Crystals that contain sulfur: minimum direct gaps

For 14 crystals that contain sulfur, the table gives the minimum direct gaps as obtained from HSE06@PBE calculations carried out with GPAW. The crystal structures used here had been relaxed beforehand with PBE. The mean atomic mass in the table is not a result of the calculations but follows directly from the chemical formula.

```
crystal	mean atomic mass (u)	minimum direct gap (eV)
Mg8SeS7 (P3m1)	31	3.53
KLi4Ag3S4 (P-43m)	43	1.99
Na3SI (Pm-3m)	46	3.42
K3SbS4 (Cmc2_1)	46	3.22
ZnS (P6_422)	49	2.57
Zn2SeS (Pmc2_1)	60	2.58
MgCd3S4 (Amm2)	61	2.37
BaSrSO (P4/mmm)	68	3.34
Ag2S (Cmcm)	83	1.57
Cd2SeS (R3m)	84	1.39
Cd6Te3Se2S (Cm)	104	0.96
GePb5Se2S4 (C2/m)	116	0.74
Pb2SeS (R3m)	131	1.69
Pb2TeS (P4/mmm)	144	0.42
```

The minimum direct gap ranges from 0.42 eV for Pb2TeS to 3.53 eV for Mg8SeS7. Crystals with a larger minimum direct gap tend to have a lower mean atomic mass, although the trend is not without exceptions. The trend does not hold for BaSrSO and KLi4Ag3S4. With 3.34 eV, BaSrSO has the larger minimum direct gap (against 1.99 eV for KLi4Ag3S4), but its mean atomic mass is higher: 68 u against 43 u. The 3 crystals that contain lead have a mean minimum direct gap of 0.95 eV, compared with 2.45 eV for the rest.